## Crystals of three elements, calculated minimum direct gaps

The table below lists the minimum direct gaps of 14 crystals of three elements, calculated with PBEsol in Quantum ESPRESSO 7.5. No calculation was needed for the mean atomic mass, which is given by the formula.

```json
[
  {"crystal": "AgNbO3", "structure": "R-3", "mean atomic mass (u)": 49.8, "minimum direct gap (eV)": 2.3},
  {"crystal": "LiClO4", "structure": "P4_2/nmc", "mean atomic mass (u)": 17.7, "minimum direct gap (eV)": 5.6},
  {"crystal": "CaCrO4", "structure": "I4_1/amd", "mean atomic mass (u)": 26.0, "minimum direct gap (eV)": 2.3},
  {"crystal": "Cs2SnBr6", "structure": "Fm-3m", "mean atomic mass (u)": 96.0, "minimum direct gap (eV)": 1.2},
  {"crystal": "ScNbO4", "structure": "Cmmm", "mean atomic mass (u)": 33.6, "minimum direct gap (eV)": 2.2},
  {"crystal": "ScGaO3", "structure": "Pnma", "mean atomic mass (u)": 32.5, "minimum direct gap (eV)": 4.4},
  {"crystal": "ScB2N3", "structure": "Cmc2_1", "mean atomic mass (u)": 18.1, "minimum direct gap (eV)": 0.9},
  {"crystal": "Sc2GaN3", "structure": "P4/mmm", "mean atomic mass (u)": 33.6, "minimum direct gap (eV)": 0.2},
  {"crystal": "Ge2TeSe", "structure": "R3m", "mean atomic mass (u)": 88.0, "minimum direct gap (eV)": 0.4},
  {"crystal": "LaInO3", "structure": "R-3c", "mean atomic mass (u)": 60.3, "minimum direct gap (eV)": 3.0},
  {"crystal": "Y3ClO4", "structure": "P4/mmm", "mean atomic mass (u)": 45.8, "minimum direct gap (eV)": 2.1},
  {"crystal": "K4Au6S5", "structure": "P31m", "mean atomic mass (u)": 99.9, "minimum direct gap (eV)": 2.1},
  {"crystal": "Hf3GeO8", "structure": "C2", "mean atomic mass (u)": 61.3, "minimum direct gap (eV)": 4.6},
  {"crystal": "LiCuO", "structure": "Cmcm", "mean atomic mass (u)": 28.8, "minimum direct gap (eV)": 1.2}
]
```

The minimum direct gap does not follow the mean atomic mass in any clear way in this set. LiClO4 has the largest minimum direct gap in the table, 5.6 eV, and Sc2GaN3 the smallest, 0.2 eV.